Crystals of three elements: calculated formation energy, maximum zone-centre phonon frequency without LO shift and minimum optical phonon frequency

The following table summarizes the formation energy, maximum zone-centre phonon frequency without LO shift and minimum optical phonon frequency of 15 crystals of three elements, as calculated with MACE 0.3.16 at the MACE-MPA-0 level.

```
crystal           formation energy (eV/atom)  max. phonon at Γ, no LO shift (cm⁻¹)  min. optical phonon at Γ (cm⁻¹)
RuWN (I-4m2)                           0.042                                   472                          -333.70
RhIrW6 (Pm-3)                         -0.003                                   146                           -39.53
Co3PtTe4 (P2/m)                       -0.091                                   199                           -48.25
LiGa2Ag (P2/m)                        -0.188                                   314                            42.45
Al4CuRu (P4/mmm)                      -0.327                                   368                           113.02
ZnSiN2 (R-3m)                         -0.340                                   665                           -94.14
Pt5Si3Ge2 (C2/m)                      -0.384                                   358                           -40.78
Mn5CdS6 (C2/m)                        -0.497                                   265                            50.97
Pd4SiGe (C2/m)                        -0.511                                   296                            17.78
HfMnB (P-62m)                         -0.606                                   525                           118.44
HfW2N3 (I4/mmm)                       -0.659                                   543                            45.01
Na2ZnO2 (Ibam)                        -1.467                                   480                           -65.25
NbGe3O8 (P-4m2)                       -1.819                                   678                           -55.73
Ca2IrO4 (Cmce)                        -2.141                                   664                          -121.80
CaZrO3 (Cm)                           -3.316                                   697                           -49.40
```

- Of all entries, RuWN shows the highest formation energy (0.042 eV/atom) and CaZrO3 the lowest (-3.316 eV/atom).
- Crystals with a higher formation energy tend to have a lower maximum zone-centre phonon frequency without LO shift.
- A deviation is observed for RuWN compared with Mn5CdS6. Its formation energy is higher (0.042 eV/atom against -0.497 eV/atom), but its maximum zone-centre phonon frequency without LO shift (472 cm⁻¹) is higher than that of Mn5CdS6 (265 cm⁻¹).
- Another deviation is observed for ZnSiN2, whose formation energy is higher than that of Na2ZnO2 (-0.340 eV/atom versus -1.467 eV/atom). Nevertheless, the maximum zone-centre phonon frequency without LO shift obtained for ZnSiN2, 665 cm⁻¹, is higher than the 480 cm⁻¹ found for Na2ZnO2.
- When the crystals are grouped, the 4 that contain oxygen show a mean formation energy of -2.186 eV/atom, while the remainder show -0.324 eV/atom.

As is conventional, imaginary phonon frequencies are reported as negative numbers in the table. A structure for which such a frequency is found is not stable in this form.